Crystals that contain boron: band gap and formation energy

For 15 crystals that contain boron I calculated the band gap and formation energy with rSCAN, using VASP, and collected the results in the table below.

| crystal | band gap (eV) | formation energy (eV/atom) |
|---|---|---|
| AlBN2 (P-4m2) | 3.6 | -1.19 |
| ScB3N4 (P-43m) | 3.3 | -0.77 |
| TaSi2B (P3m1) | 0.0 | 0.10 |
| AlBPN (Pmm2) | 0.0 | -0.43 |
| GaBP2 (P-4m2) | 0.7 | -0.27 |
| ScBN2 (P4/mmm) | 0.0 | -0.03 |
| TaGe2B (P3m1) | 0.0 | 0.28 |
| Ta2MoB6 (R-3m) | 0.0 | -0.54 |
| BSbO4 (I-4) | 3.4 | -1.80 |
| BNO4 (I-4) | 7.1 | -0.82 |
| In3BP4 (P-43m) | 0.7 | -0.17 |
| InB3N4 (P-43m) | 3.9 | -0.31 |
| B6Sb3AsP2 (P31m) | 0.4 | 0.13 |
| AlBP2 (P-4m2) | 0.9 | -0.35 |
| TaSn2B (P3m1) | 0.0 | 0.51 |

Averaged over the 6 crystals that contain nitrogen, the band gap comes to 3.0 eV, compared with 0.7 eV for the remaining ones. On the whole, formation energy and band gap move in opposite directions here. Where the formation energy is higher, the band gap is usually smaller. For In3BP4 and Ta2MoB6, the formation energy is -0.17 eV/atom and -0.54 eV/atom, and the band gap is 0.7 eV and 0.0 eV. Here the crystal with the higher formation energy has the larger band gap, against the tendency. Another exception: B6Sb3AsP2 has a higher formation energy than AlBPN (0.13 eV/atom against -0.43 eV/atom), but its band gap is larger, 0.4 eV compared with 0.0 eV.